Transverse speed of sound, maximum zone-centre phonon frequency without LO shift and elastic constant C12 for crystals that contain scandium

For 8 crystals that contain scandium, the transverse speed of sound, maximum zone-centre phonon frequency without LO shift and elastic constant C12 were calculated in UPET at the PET-OMat-S level and are listed in the table.

\begin{tabular}{lrrrr}
\hline
crystal & structure & transverse speed of sound (km/s) & max. phonon at Γ, no LO shift (cm⁻¹) & C12 (GPa) \\
\hline
ScAl3 & Cu3Au type & 4.47 & 329.48 & 41.4 \\
ScP & rock salt & 4.21 & 272.12 & 33.1 \\
LiScC2 & P4/nmm & 4.99 & 1455.96 & 85.2 \\
ScBi & rock salt & 1.84 & 175.83 & 23.2 \\
ScN & rock salt & 5.98 & 277.51 & 104.8 \\
Sc5In2N7 & I4/mmm & 4.76 & 610.85 & 67.1 \\
ScVHg & I4mm & 1.97 & 220.62 & 61.9 \\
Sc2AlBiO6 & R3 & 3.39 & 632.70 & 134.9 \\
\hline
\end{tabular}

There is a general tendency for the maximum zone-centre phonon frequency without LO shift to be higher in crystals where the elastic constant C12 is higher. Compare ScN and Sc5In2N7: the elastic constant C12 of ScN is higher (104.8 GPa against 67.1 GPa), while its maximum zone-centre phonon frequency without LO shift of 277.51 cm⁻¹ is lower than the 610.85 cm⁻¹ of Sc5In2N7. The elastic constant C12 is highest for Sc2AlBiO6 and lowest for ScBi, with values of 134.9 GPa and 23.2 GPa.